### Calculated band gap and effective electron mass for crystals of three elements

I calculated the band gap and effective electron mass of 11 crystals of three elements with LAK, using VASP, and the table lists the results. The structures used here had been relaxed beforehand with rev-vdW-DF2, not with the method of the calculations themselves.

```
crystal,band gap (eV),electron mass (mₑ)
SrBeF4 (Pmmn),7.805,0.563
BePbF4 (Pnma),5.795,0.784
B5SbN6 (Cm),3.139,0.943
AlB5N6 (Amm2),2.994,0.671
Pb3SO6 (Cmcm),2.960,0.723
WMoO6 (Pmc2_1),1.752,0.831
MnBi2S4 (R-3m),1.679,0.301
MgSn3O4 (P4mm),1.411,0.488
SnPbO2 (P4/nmm),0.829,0.322
GeSnO2 (P4/nmm),0.651,0.295
GeSb2S4 (R3m),0.302,0.313
```

No crystal here exceeds the effective electron mass of B5SbN6, which is 0.943 mₑ, and none falls below that of GeSnO2, which is 0.295 mₑ. On the whole, the effective electron mass is larger where the band gap is larger. Compare SrBeF4 and WMoO6. Although the band gap of SrBeF4 (7.805 eV) is larger than that of WMoO6 (1.752 eV), the effective electron mass of SrBeF4 (0.563 mₑ) is smaller than that of WMoO6 (0.831 mₑ). I also find the tendency broken by MnBi2S4 and SnPbO2. The band gap of MnBi2S4 is larger, 1.679 eV compared with 0.829 eV for SnPbO2, but its effective electron mass is smaller, at 0.301 mₑ against 0.322 mₑ. I compared the 3 crystals that contain tin with the remainder. Their mean effective electron mass is 0.368 mₑ, that of the others 0.641 mₑ.